Using the unnamed code with r2SCAN, we computed the formation energy, electron mean free path at 300 K, electron–phonon coupling constant and phonon-limited resistivity at 300 K for a set of 8 crystals of space group Pmc2_1, listed in the table that follows.

| crystal | formation energy (eV/atom) | electron mean free path at 300 K (nm) | electron–phonon coupling λ | resistivity from phonons at 300 K (μΩ cm) |
|---|---|---|---|---|
| CoNiGe2 | -0.1873 | 7 | 0.260 | 34.62 |
| PdPtSi2 | -0.6036 | 8 | 0.410 | 20.52 |
| CoPtSi2 | -0.5921 | 9 | 0.279 | 25.50 |
| NiPtGe2 | -0.3668 | 10 | 0.274 | 19.13 |
| NiPdGe2 | -0.3315 | 11 | 0.278 | 15.27 |
| NiPtSi2 | -0.5821 | 11 | 0.273 | 16.36 |
| NiPdSi2 | -0.4827 | 11 | 0.304 | 14.32 |
| PtIrSi2 | -0.7771 | 11 | 0.297 | 22.90 |

CoNiGe2 stands out with the highest formation energy in the table (-0.1873 eV/atom), and PtIrSi2 has the lowest formation energy (-0.7771 eV/atom). On the whole, the formation energy and the electron–phonon coupling constant run against each other: where the formation energy is higher, the electron–phonon coupling constant tends to be smaller. Not every crystal fits, though. NiPdGe2 has a formation energy of -0.3315 eV/atom against -0.5821 eV/atom for NiPtSi2, but its electron–phonon coupling constant, at 0.278, is larger than the 0.273 of NiPtSi2. The mean formation energy is -0.2952 eV/atom among the 3 crystals that contain germanium and -0.6075 eV/atom among the rest. Close in formation energy (-0.6036 eV/atom and -0.5921 eV/atom), PdPtSi2 and CoPtSi2 still end up well apart in electron–phonon coupling constant (0.410 and 0.279).